# Computed density and volume per atom for a set of crystals of space group P4/mmm

For 7 crystals of space group P4/mmm, the density and volume per atom listed here were calculated with r2SCAN, using VASP. Unlike the other columns, the mean atomic mass comes from the formula, not from the calculations.

```
crystal	density (g/cm³)	mean atomic mass (u)	volume per atom (Å³)
TaSb	12.78	151	19.67
TaSn	12.66	150	19.65
TaO	14.60	98	11.20
AlRu	8.02	64	13.26
FeNi	8.51	57	11.17
Ga2AsN	6.51	57	14.56
ZrTiN2	6.33	42	10.96
```

Of the crystals listed, TaSb has the largest volume per atom, 19.67 Å³, and ZrTiN2 the smallest, 10.96 Å³. Where the volume per atom is larger, the mean atomic mass is usually higher too.

One exception is Ga2AsN: its volume per atom is larger than that of TaO (14.56 Å³ against 11.20 Å³), yet its mean atomic mass, 57 u, is lower than that of TaO, 98 u. Among the 3 crystals that contain tantalum, the mean volume per atom is 16.84 Å³, compared with 12.49 Å³ for the remaining ones.